**Elastic constant C44 and maximum zone-centre phonon frequency without LO shift for crystals that contain germanium**

For 13 crystals that contain germanium, the table shows elastic constant C44 and maximum zone-centre phonon frequency without LO shift. These are results of GFN1-xTB calculations run in tblite.

```
crystal    structure  C44 (GPa)  max. phonon at Γ, no LO shift (cm⁻¹)
SiGe3Sn6         R3m      11.98                                   348
Si9GeSn6         R3m      15.28                                   454
SiGe3Sn2        P3m1      19.13                                   362
GeSn        wurtzite      19.27                                   237
Ge7Sn5            P3      20.62                                   248
Si5Ge2Pb         R3m      22.76                                   443
Si2Ge7Sn         R3m      27.82                                   315
Si5Ge7            P3      29.36                                   407
Ge4PbC3         P3m1      32.95                                   867
Si3Ge7           R3m      33.61                                   377
Ge3C           P-3m1      35.26                                   536
GeC             R-3m      71.15                                   941
HfSi4GeN8      F-43m     121.28                                   868
```

- At the top of the range in elastic constant C44 stands HfSi4GeN8, with 121.28 GPa. At the bottom stands SiGe3Sn6, with 11.98 GPa.
- As a rule, though with exceptions, a crystal with a higher maximum zone-centre phonon frequency without LO shift here also has a higher elastic constant C44.
- One exception: Si9GeSn6 has a higher maximum zone-centre phonon frequency without LO shift than Si2Ge7Sn, 454 cm⁻¹ against 315 cm⁻¹, but a lower elastic constant C44, 15.28 GPa against 27.82 GPa.
- Taking the 6 crystals that contain tin, the elastic constant C44 averages 19.02 GPa, against 49.48 GPa for the remainder.